# Comparing crystals that contain gallium by elastic constant C33 and elastic constant C12

For each of 6 crystals that contain gallium, the table gives the elastic constant C33 and elastic constant C12, computed with AM05 using the VASP 6.6.1 code.

\begin{tabular}{lrrr}
\hline
crystal & structure & C33 (GPa) & C12 (GPa) \\
\hline
AlGa2Sb3 & I-4m2 & 80 & 18.8 \\
AlGa2As3 & I-4m2 & 108 & 24.0 \\
GaP & wurtzite & 186 & 51.3 \\
GaN & wurtzite & 381 & 123.9 \\
GaInCu2O4 & P-3m1 & 406 & 83.8 \\
ScGaCu2O4 & P-3m1 & 433 & 78.3 \\
\hline
\end{tabular}

For elastic constant C12, GaN sits at the upper end of the table with 123.9 GPa and AlGa2Sb3 at the lower end with 18.8 GPa. As a loose trend, the elastic constant C12 is higher in those crystals whose elastic constant C33 is higher. The trend is not without exceptions. The elastic constant C33 of ScGaCu2O4 is higher than that of GaN, 433 GPa compared with 381 GPa, but the elastic constant C12 of ScGaCu2O4 is lower: 78.3 GPa against 123.9 GPa.